The following table presents calculated values of the band gap and effective electron mass for 8 crystals that contain zirconium. The calculations were performed in VASP 6.6.1 with SCAN. The calculations were performed on crystal structures that had first been relaxed with PBE.

| crystal | structure | band gap (eV) | electron mass (mₑ) |
|---|---|---|---|
| ZrHfO4 | Pc | 4.243 | 1.649 |
| ZrHf3O8 | Pmm2 | 4.915 | 1.038 |
| ZrSiO4 | F-43m | 5.364 | 0.666 |
| ZrSnO4 | Pc | 3.351 | 0.540 |
| Sr4Zr2SnPbO12 | P4/m | 2.124 | 0.392 |
| Sr2ZrSnO6 | P4/mbm | 3.255 | 0.379 |
| ZrTiSn2O6 | P4mm | 1.916 | 0.349 |
| NaZr2BiO6 | Fm-3m | 0.981 | 0.263 |

As a general tendency, rather than a rule, the crystals with a larger effective electron mass are also those with a larger band gap. Compared with ZrSiO4, ZrHfO4 has the larger effective electron mass (1.649 mₑ against 0.666 mₑ) and nevertheless the smaller band gap (4.243 eV against 5.364 eV), contrary to the tendency.